For 13 crystals that contain vanadium, the table gives the net spin moments per atom as calculated with r2SCAN. The calculations were run in VASP 6.6.1. The relaxation of the structures was done separately, with PBE+U, before these calculations. The mean atomic mass is given by the formula alone, so it is not a calculated result.

| crystal | structure | mean atomic mass (u) | net moment per atom (μB) |
|---|---|---|---|
| BaTa2V2O9 | Cmc2_1 | 53 | 0.29 |
| Rb2VWO6 | P4/mmm | 50 | 0.00 |
| CsVMo2O8 | C2/m | 42 | 0.00 |
| SrV6Pb2O18 | R3m | 41 | 0.00 |
| Sr6V5O15 | P1 | 39 | 0.27 |
| TaVMn3O9 | P2_1 | 39 | 0.93 |
| Zr2VF11 | Ibam | 32 | 0.14 |
| RbMgVF6 | Imma | 31 | 0.22 |
| Na3V3RhO8 | C2/m | 30 | 0.07 |
| RbSc2VF10 | Pmma | 30 | 0.00 |
| KV2CrO7 | P2/c | 28 | 0.27 |
| Mg2VP2O9 | I4cm | 22 | 0.07 |
| Na2Li2VO4 | Cmcm | 19 | 0.11 |

Knowing the net spin moment per atom of one of these crystals doesn't tell you much about its mean atomic mass.

Calculations of this kind don't show whether all of these crystals can be made, and some of them exist only on paper.